Mean nearest-neighbour distance and density for a set of crystals of space group P3m1

The mean nearest-neighbour distance and density listed here for 14 crystals of space group P3m1 are calculated values. We obtained them with rVV10 in Quantum ESPRESSO. The column with the mean atomic mass was not calculated. It is simply worked out from the chemical formula.

```
crystal,mean nearest-neighbour distance (Å),mean atomic mass (u),density (g/cm³)
Re2Te3S,2.6469,131,8.93
GeBi3SbSe7,2.9074,115,6.67
HgPbSe2,2.7828,141,6.65
HgPbTe2,2.9579,166,6.50
MoTeS,2.5876,85,6.35
HgPbS2,2.6679,118,6.26
Ge2BiAsSe5,2.7491,92,5.83
ScSn2SbSe5,2.8582,89,5.40
GaInSb2,2.7551,107,5.29
Ga3InTe4,2.6755,104,5.28
SiGe3C2,2.0470,45,4.65
In3GeSbS7,2.6491,64,4.57
Ge2SeS3,2.4817,53,4.23
Zr2SeS3,2.6099,60,4.17
```

The highest density here is that of Re2Te3S, 8.93 g/cm³, and the lowest is that of Zr2SeS3, 4.17 g/cm³. Across the table, a higher mean atomic mass tends to go with a higher density. GaInSb2 and MoTeS are an example where the tendency fails: the mean atomic mass of GaInSb2 is higher (107 u against 85 u), and still its density, 5.29 g/cm³, is lower than the 6.35 g/cm³ found for MoTeS. For GaInSb2 the atoms are heavier than for MoTeS, but they are spread over more space (33.6 Å³ per atom against 22.3 Å³). This makes GaInSb2 the less dense one. Moving one element down a group of the periodic table gives HgPbS2 6.26 g/cm³, HgPbSe2 6.65 g/cm³, HgPbTe2 6.50 g/cm³. Here the density shows no steady trend. Averaging the density over the 4 crystals that contain tellurium gives 6.76 g/cm³. The same average over the other crystals gives 5.37 g/cm³.